## Vanadium-doped crystals: calculated gap between filled and empty levels and change in volume per atom

Using PBE as implemented in Quantum ESPRESSO 7.5, we computed the gap between filled and empty levels and change in volume per atom of 20 vanadium-doped crystals. The table below summarizes these values.

| crystal | crystal structure | defect | gap between filled and empty levels (eV) | change in volume (%) |
|---|---|---|---|---|
| HfSi2SnO8 | I-4m2 | V-doped, cell of 48 atoms | 0.89 | -1.269 |
| Zr2HfSiO8 | Cmmm | V-doped, cell of 48 atoms | 0.78 | -1.386 |
| HfTiGe2O8 | Cmmm | V-doped, cell of 24 atoms | 0.62 | 0.402 |
| HfGeO4 | I4_1/a | V-doped, cell of 24 atoms | 0.53 | -2.847 |
| TiSiO4 | Pnc2 | V-doped, cell of 24 atoms | 0.27 | -0.619 |
| ZrTi3O8 | C222 | V-doped, cell of 36 atoms | 0.25 | 0.198 |
| TiGeO4 | Cmmm | V-doped, cell of 24 atoms | 0.21 | -0.964 |
| Zr2HfTiO8 | I-42m | V-doped, cell of 48 atoms | 0.14 | -0.027 |
| Si2GeN4 | I-42d | V-doped, cell of 28 atoms | 0.13 | 0.640 |
| ZrTiO4 | Pmn2_1 | V-doped, cell of 24 atoms | 0.05 | -0.661 |
| NbSi2BiO8 | I-4m2 | V-doped, cell of 36 atoms | 0.03 | 1.993 |
| W3MoO12 | Pmm2 | V-doped, cell of 32 atoms | 0.00 | -0.255 |
| Cu2ZnSnS4 | I-4 | V-doped, cell of 32 atoms | 0.00 | -1.986 |
| Ba2HfTiO6 | P4/mmm | V-doped, cell of 40 atoms | 0.00 | -0.450 |
| SrZrO3 | cubic perovskite | V-doped, cell of 40 atoms | 0.00 | -2.410 |
| Zr3HfO8 | Immm | V-doped, cell of 24 atoms | 0.00 | -2.808 |
| HfGeSn2N4 | Cm | V-doped, cell of 32 atoms | 0.00 | 0.090 |
| LiMnCoO4 | Imma | V-doped, cell of 28 atoms | 0.00 | 0.323 |
| SrHfO3 | I4/mcm | V-doped, cell of 40 atoms | 0.00 | -1.949 |
| WMoO6 | P4/nmm | V-doped, cell of 32 atoms | 0.00 | -0.253 |

The mean gap between filled and empty levels is 0.42 eV among the 5 crystals that contain silicon and 0.12 eV among the rest. Across these crystals, knowing the gap between filled and empty levels says little about the change in volume per atom.